Using CP2K at the PBE level, we have calculated the gap between filled and empty levels and maximum atomic spin moment of 10 point defects in crystals that contain zinc. The results are collected in the table below. The crystal structures had previously been relaxed with PBEsol.

```
crystal     crystal structure                                                                              defect  gap between filled and empty levels (eV)  max. spin moment of an atom (μB)
MgZn2O3                  P31m                                          Zn vacancy (site 2 of 2), cell of 35 atoms                                       0.0                             0.000
MgZnAl4O8               F-43m                                                 Zn-on-Al antisite, cell of 28 atoms                                       0.0                             0.154
K4ZnP2                   R-3m  K vacancy (10-fold site), +1% biaxial strain in the (0001) plane, cell of 27 atoms                                       0.0                             0.155
ZnCdO2                    R3m                                                          Ag-doped, cell of 28 atoms                                       0.0                             0.246
Mg3Zn2O5                 C2/m                                                          Ag-doped, cell of 30 atoms                                       0.5                             0.361
Mg4ZnO5                  C2/m                                                          As-doped, cell of 30 atoms                                       0.3                             0.673
ZnCdC4S4N4                I-4                                                         N vacancy, cell of 27 atoms                                       0.8                             0.716
MgZnO2                     Cm               Cu-doped, −1.5% biaxial strain in the (10-10) plane, cell of 36 atoms                                       1.0                             0.726
Zn2HgTe2Se               P3m1                                                 Te-on-Hg antisite, cell of 24 atoms                                       0.0                             0.862
CdZnS2                   P3m1                                                          Mn-doped, cell of 32 atoms                                       1.2                             4.639
```

Averaged over the 3 crystals that contain cadmium, the gap between filled and empty levels is 0.7 eV. For the other crystals the mean is 0.3 eV. In broad terms, the gap between filled and empty levels tends to be larger where the maximum atomic spin moment is larger. The Te-on-Hg antisite in Zn2HgTe2Se and Ag-doped Mg3Zn2O5 run counter to this tendency. The maximum atomic spin moment of the Te-on-Hg antisite in Zn2HgTe2Se (0.862 μB) exceeds that of Ag-doped Mg3Zn2O5 (0.361 μB), whereas the gap between filled and empty levels of the Te-on-Hg antisite in Zn2HgTe2Se (0.0 eV) is smaller than that of Ag-doped Mg3Zn2O5 (0.5 eV).